Calculated ionisation energy, surface energy and electron affinity of films with (100) faces

This table lists the ionisation energy, surface energy and electron affinity of 7 films with (100) faces. All values were calculated with PBEsol in VASP 6.6.1.

```
crystal         crystal structure    film  ionisation energy (eV)  surface energy (J/m²)  electron affinity (eV)
In5As4P(100)                  I-4   9.6 Å                     5.0                   0.76                     4.0
Li2GeO3(100)               Cmc2_1  14.4 Å                     6.2                   0.60                     2.5
GaInTeS(100)               Pmn2_1   4.1 Å                     5.4                   0.18                     4.8
Li2CdSiO4(100)               C2/m   9.6 Å                     3.0                   0.64                     0.9
LaClO(100)                 P4/nmm   6.1 Å                     5.4                   0.80                     1.5
Ba2ZrO4(100)               I4/mmm   6.3 Å                     3.7                   0.97                     1.3
PbS2(100)                  I4/mcm  12.1 Å                     4.7                   0.42                     4.4
```

Across the table, a larger electron affinity tends to go with a lower surface energy. LaClO(100) and Li2CdSiO4(100) are an example where the tendency fails: the electron affinity of LaClO(100) is larger (1.5 eV against 0.9 eV), and still its surface energy, 0.80 J/m², is higher than the 0.64 J/m² found for Li2CdSiO4(100).

The electron affinity ranges from 0.9 eV for Li2CdSiO4(100) to 4.8 eV for GaInTeS(100). The mean electron affinity is 1.6 eV among the 4 crystals that contain oxygen and 4.4 eV among the others.